Calculated minimum direct gap, minimum optical phonon frequency, electronic permittivity and volume per atom of crystals of two elements

The values below are calculated with PBEsol in the unnamed code and cover the minimum direct gap, minimum optical phonon frequency, electronic permittivity and volume per atom of 15 crystals of two elements.

| crystal | structure | minimum direct gap (eV) | min. optical phonon at Γ (cm⁻¹) | electronic relative permittivity | volume per atom (Å³) |
|---|---|---|---|---|---|
| GeO2 | rutile | 1.57 | 149 | 4.465 | 9.425 |
| CdP2 | Pna2_1 | 1.67 | 56 | 10.032 | 22.811 |
| GeO2 | Pbca | 2.01 | 123 | 4.380 | 9.794 |
| SnO2 | P6_222 | 2.02 | -92 | 3.082 | 22.617 |
| CeO2 | fluorite | 2.08 | 277 | 7.768 | 13.106 |
| Ge3N4 | P31c | 2.23 | 111 | 5.193 | 12.469 |
| MgTe | P4_2/mnm | 2.35 | 13 | 5.341 | 34.845 |
| SiS2 | C222_1 | 2.59 | -46 | 5.488 | 23.488 |
| SeO2 | P2_12_12_1 | 3.32 | 52 | 4.347 | 14.835 |
| CaI2 | Pnnm | 3.34 | 33 | 3.988 | 39.773 |
| Si3N4 | P31c | 4.61 | 191 | 4.330 | 10.522 |
| SiO2 | rutile | 5.35 | 216 | 3.485 | 7.855 |
| SiO2 | P3_221 | 6.01 | 119 | 2.496 | 12.829 |
| CO2 | P6_222 | 6.40 | -245 | 3.317 | 8.055 |
| CaF2 | rutile | 6.83 | 49 | 2.131 | 15.684 |

With 10.032, CdP2 tops the table in electronic permittivity, and CaF2 comes last with 2.131. In most cases, the crystal with the higher electronic permittivity has the smaller minimum direct gap. Compared with SnO2, SeO2 has a higher electronic permittivity (4.347 against 3.082) but a larger minimum direct gap (3.32 eV against 2.02 eV), contrary to the trend. CeO2 and GeO2 (rutile) form a further counterexample. Although CeO2 has the higher electronic permittivity (7.768 versus 4.465), it has a larger minimum direct gap, with 2.08 eV against 1.57 eV for GeO2 (rutile). The minimum direct gap separates GeO2 (Pbca) (2.01 eV) clearly from Si3N4 (4.61 eV), even though their values of electronic permittivity are nearly equal at 4.380 and 4.330.

The table lists imaginary phonon frequencies with a negative sign. Where one appears, the structure is not stable in this form.